# Calculated elastic constant C44, Poisson's ratio and minimum optical phonon frequency of crystals of three elements

We calculated the elastic constant C44, Poisson's ratio and minimum optical phonon frequency of 9 crystals of three elements with SevenNet-l3i5 in SevenNet 0.13.0. The table collects the results. Mean atomic masses are taken from the formulas, not from the calculations.

| crystal | structure | mean atomic mass (u) | C44 (GPa) | Poisson's ratio | min. optical phonon at Γ (cm⁻¹) |
|---|---|---|---|---|---|
| Hg6Sb3As | R-3m | 164.37 | 3.6 | 0.4512 | -40.1 |
| GdYTe2 | P-6m2 | 125.34 | 35.0 | 0.3162 | 78.1 |
| InCuSn | P3m1 | 99.03 | 7.6 | 0.4533 | 51.9 |
| NbPbO3 | cubic perovskite | 69.62 | 43.5 | 0.3337 | 45.1 |
| Ti2MnRu | P4/mmm | 62.94 | 20.6 | 0.4159 | 136.5 |
| PbTiO3 | cubic perovskite | 60.61 | 88.3 | 0.2817 | -187.6 |
| NiRuSi2 | P4/mmm | 53.98 | 60.7 | 0.4036 | 122.0 |
| SnSiO4 | F-43m | 35.13 | 32.6 | 0.4002 | -116.1 |
| Al3P2N | I-4m2 | 26.15 | 64.6 | 0.2950 | 134.8 |

A higher elastic constant C44 mostly goes with a lower Poisson's ratio. NiRuSi2 runs against this tendency: its elastic constant C44 is higher than that of GdYTe2 (60.7 GPa vs. 35.0 GPa), but its Poisson's ratio is higher (0.4036 vs. 0.3162). The Poisson's ratio ranges from 0.2817 for PbTiO3 to 0.4533 for InCuSn. A negative entry corresponds to an imaginary phonon frequency, and hence to a structure that is not stable in this form.